## Maximum shift of a host atom and defect formation energy of selected point defects in crystals that contain indium

Calculation setup: PBE, code VASP 6.6.1. The table gives maximum shift of a host atom and defect formation energy for 16 point defects in crystals that contain indium.

| crystal | crystal structure | defect | max. shift of a host atom (Å) | defect formation energy (eV) |
|---|---|---|---|---|
| AlIn2P3 | P-3m1 | In vacancy, cell of 23 atoms | 0.095 | 1.9 |
| In4Sb3As | P-43m | Sb-on-As antisite, cell of 32 atoms | 0.143 | 0.1 |
| In | I4/mmm | In vacancy, cell of 26 atoms | 0.151 | 0.4 |
| InBi2SbTe6 | – | Te vacancy (site 6 of 6), sheet, cell of 19 atoms | 0.176 | 1.1 |
| ScAlInN3 | P3m1 | Al vacancy, cell of 23 atoms | 0.179 | 7.0 |
| AlInAsP | Pm | In-on-As antisite (site 2 of 3), cell of 24 atoms | 0.231 | 2.7 |
| InCuO2 | P6_3/mmc | O vacancy, cell of 31 atoms | 0.363 | 3.7 |
| Al3InO6 | R3 | O vacancy (4-fold site), cell of 39 atoms | 0.540 | 4.5 |
| InN | wurtzite | O interstitial, cell of 37 atoms | 0.552 | 0.8 |
| GaInAsP | P3m1 | As vacancy (next to 3 Ga and 1 In), cell of 31 atoms | 0.625 | 2.7 |
| Al2InP3 | Pmm2 | Al vacancy (site 3 of 3), cell of 23 atoms | 0.637 | 4.7 |
| GaInCu2S4 | I-4 | S interstitial, cell of 33 atoms | 0.913 | 1.9 |
| In2AsN | R3m | As interstitial, cell of 29 atoms | 1.173 | 1.2 |
| AlInSbP | R3m | Sb vacancy, cell of 27 atoms | 1.215 | -0.1 |
| GaIn3As3P | Amm2 | As interstitial, cell of 33 atoms | 1.419 | 2.4 |
| Al5InAs6 | P-3m1 | F interstitial, cell of 37 atoms | 2.061 | -2.8 |

Of all entries, the Al vacancy in ScAlInN3 has the highest defect formation energy, at 7.0 eV. The F interstitial in Al5InAs6 has the lowest, at -2.8 eV. I see no consistent connection between defect formation energy and maximum shift of a host atom in these data. The 3 crystals that contain antimony have a mean defect formation energy of 0.4 eV, the rest a mean of 2.4 eV.

Defect energies are for neutral defects, with atoms exchanged with the pure elements.